The table lists mean nearest-neighbour distance and surface energy for 13 films with (100) faces. All values were calculated with PET-MAD-S 1.6 in UPET.

| crystal | crystal structure | film | mean nearest-neighbour distance (Å) | surface energy (J/m²) |
|---|---|---|---|---|
| NbWO4(100) | Cmmm | 14.0 Å | 1.97 | 1.83 |
| Hf3C2N(100) | C2/m | 13.7 Å | 2.25 | 1.65 |
| Al4CuRh(100) | I422 | 9.0 Å | 2.49 | 1.69 |
| NbAs2(100) | C2/m | 12.3 Å | 2.62 | 1.49 |
| AlGa4Sb5(100) | Imm2 | 8.7 Å | 2.65 | 0.59 |
| Ba2ZrS4(100) | I4/mmm | 4.9 Å | 2.65 | 0.44 |
| Nb2Mo3(100) | C2/m | 19.6 Å | 2.68 | 2.89 |
| CsLiBr2(100) | P4/nmm | 13.1 Å | 2.79 | 0.19 |
| Pb3SeS2(100) | C2/m | 19.3 Å | 2.86 | 0.39 |
| Li2Mg(100) | Cmcm | 9.8 Å | 2.89 | 0.59 |
| Cs2PdI6(100) | I4/mmm | 13.8 Å | 2.97 | 0.12 |
| LaSbTe(100) | P4/nmm | 4.4 Å | 3.03 | 0.48 |
| BaSrBi(100) | I4/mmm | 5.1 Å | 3.41 | 0.32 |

Of all entries, BaSrBi(100) has the largest mean nearest-neighbour distance (3.41 Å) and NbWO4(100) the smallest (1.97 Å). Where the surface energy is higher, the mean nearest-neighbour distance is usually smaller. Compare LaSbTe(100) (surface energy 0.48 J/m², mean nearest-neighbour distance 3.03 Å) with CsLiBr2(100) (surface energy 0.19 J/m², mean nearest-neighbour distance 2.79 Å). LaSbTe(100) has the higher surface energy, yet the larger mean nearest-neighbour distance.